**Table of lattice parameter a, density and band gap for crystals with the cubic perovskite structure**

Here we list 18 crystals with the cubic perovskite structure together with their lattice parameter a, density and band gap. The values are results of rSCAN calculations that we run in GPAW.

```
crystal  a (Å)  density (g/cm³)  band gap (eV)
KMgF3     3.97            3.192           8.30
NaMoS3    4.72            3.403           0.00
RbCaF3    4.44            3.466           7.42
CaTiO3    3.85            3.946           2.33
KZnF3     4.04            4.078           4.58
RbMgF3    4.05            4.172           8.33
KPdF3     4.25            4.395           0.00
RbCdF3    4.40            4.964           3.87
RbZnF3    4.09            5.030           4.62
SrSiO3    3.66            5.527           3.66
CsCdF3    4.46            5.648           4.08
KPtF3     4.31            6.030           0.00
YGaO3     3.82            6.149           3.24
BaZrO3    4.20            6.210           3.70
CaHfO3    4.08            6.506           4.25
BaSnO3    4.13            7.186           1.61
LaGaO3    3.90            7.200           3.85
BaPbO3    4.28            8.292           0.00
```

The lattice parameter a ranges from 3.66 Å for SrSiO3 to 4.72 Å for NaMoS3. Across the table, band gap and lattice parameter a vary without a clear pattern between them.